### Calculated minimum direct gap, density and volume per atom for crystals that contain tellurium

For 17 crystals that contain tellurium we calculated the minimum direct gap, density and volume per atom with PBEsol, using VASP 6.6.1, and the results are collected in the following table. The column with the mean atomic mass needs no calculation, since the formula fixes it.

| crystal | minimum direct gap (eV) | mean atomic mass (u) | density (g/cm³) | volume per atom (Å³) |
|---|---|---|---|---|
| GePbTeS (R3m) | 0.41 | 110 | 7.0 | 25.992 |
| Cd4Te3Se (Pm) | 0.42 | 114 | 5.8 | 32.665 |
| Zn3BeTe4 (R3m) | 1.59 | 89 | 5.6 | 26.491 |
| Sc3SbTe5Se (Cm) | 0.52 | 97 | 5.6 | 28.668 |
| Mg3TeSeS (Imm2) | 1.99 | 52 | 3.2 | 27.014 |
| GePb2Te3 (P3m1) | 0.51 | 145 | 7.8 | 30.869 |
| Mg6Te2SeS3 (Pmm2) | 1.99 | 48 | 3.0 | 26.348 |
| Zn3CdTe2SeS (Cm) | 0.69 | 84 | 5.5 | 25.626 |
| Cd3Te2Se (P6_3mc) | 0.25 | 112 | 5.8 | 32.181 |
| Na2Ga2Te3Se (Fmm2) | 0.53 | 81 | 5.1 | 26.480 |
| WTeO6 (P4/mmm) | 1.16 | 51 | 6.2 | 13.684 |
| MgCd5TeSe5 (Cm) | 0.56 | 92 | 5.3 | 28.783 |
| MgCd2HgTe4 (Pm) | 0.61 | 120 | 5.8 | 34.096 |
| Te2Se7 (P1) | 0.20 | 90 | 5.8 | 25.624 |
| In6TeO12 (R-3) | 1.16 | 53 | 7.1 | 12.359 |
| Mg2ZnHg2Te5 (Cm) | 0.67 | 115 | 5.9 | 32.670 |
| Mg5Te3Se2 (Cm) | 2.10 | 66 | 3.6 | 30.271 |

On the whole, the minimum direct gap goes down as the mean atomic mass goes up: where the mean atomic mass is higher, the minimum direct gap tends to be smaller. The tendency does not hold everywhere. Compare MgCd2HgTe4 and Te2Se7: the mean atomic mass is 120 u for MgCd2HgTe4 and 90 u for Te2Se7, while the minimum direct gap is 0.61 eV for MgCd2HgTe4 and 0.20 eV for Te2Se7, so the minimum direct gap of MgCd2HgTe4 is larger.